# Computed substitution energy and distance to the site's neighbours for a set of oxygen-doped crystals

Each row gives the calculated substitution energy and distance to the site's neighbours for one of 17 oxygen-doped crystals. The calculations used PBEsol, run in VASP 6.6.1.

| crystal | crystal structure | defect | substitution energy (eV) | mean distance to neighbours (Å) |
|---|---|---|---|---|
| MgZrInC | P-6m2 | O-doped, cell of 32 atoms | -4.24 | 2.3177 |
| ScAl2GaAs4 | I4/mmm | O-doped, cell of 32 atoms | -3.26 | 2.4160 |
| Ta3Nb3B4C2 | P-3m1 | O-doped, cell of 36 atoms | -2.88 | 2.3716 |
| TaNbC2 | R-3m | O-doped, cell of 28 atoms | -2.75 | 2.3460 |
| GaIn2N3 | P6_3mc | O-doped, cell of 36 atoms | -2.22 | 2.1394 |
| Sc3In2N5 | C2/m | O-doped, cell of 30 atoms | -2.19 | 2.3250 |
| Zr3HfCN3 | R3m | O-doped, cell of 32 atoms | -1.58 | 2.3516 |
| Ge5SnN8 | R-3m | O-doped, cell of 28 atoms | -1.46 | 2.1152 |
| Ga4As2PN | I-4 | O-doped, cell of 32 atoms | -1.37 | 2.0797 |
| Nb2W3C2N3 | P3m1 | O-doped, cell of 40 atoms | -1.37 | 2.2392 |
| ZrSiS | P4/nmm | O-doped, cell of 24 atoms | -0.89 | 2.5513 |
| Al2GaN3 | I4/mmm | O-doped, cell of 30 atoms | -0.83 | 2.1298 |
| GaAl3N4 | Pm | O-doped, cell of 32 atoms | -0.33 | 1.9808 |
| Si5GeN8 | Cc | O-doped, cell of 28 atoms | 0.98 | 1.8216 |
| MoB2 | R-3m | O-doped, cell of 24 atoms | 1.13 | 2.1197 |
| LuNi2B2C | I4/mmm | O-doped, cell of 30 atoms | 1.23 | 1.3424 |
| WB2 | P6_3/mmc | O-doped, cell of 48 atoms | 3.94 | 1.7771 |

The distance to the site's neighbours ranges from 1.3424 Å for O-doped LuNi2B2C to 2.5513 Å for O-doped ZrSiS. Crystals with a larger distance to the site's neighbours tend to have a lower substitution energy. Compare O-doped ZrSiS and O-doped MgZrInC. The distance to the site's neighbours is larger for O-doped ZrSiS (2.5513 Å) than for O-doped MgZrInC (2.3177 Å), while the substitution energy is higher for O-doped ZrSiS (-0.89 eV) than for O-doped MgZrInC (-4.24 eV). O-doped GaIn2N3 and O-doped MoB2 have nearly the same distance to the site's neighbours, 2.1394 Å and 2.1197 Å, but clearly different substitution energies, -2.22 eV and 1.13 eV.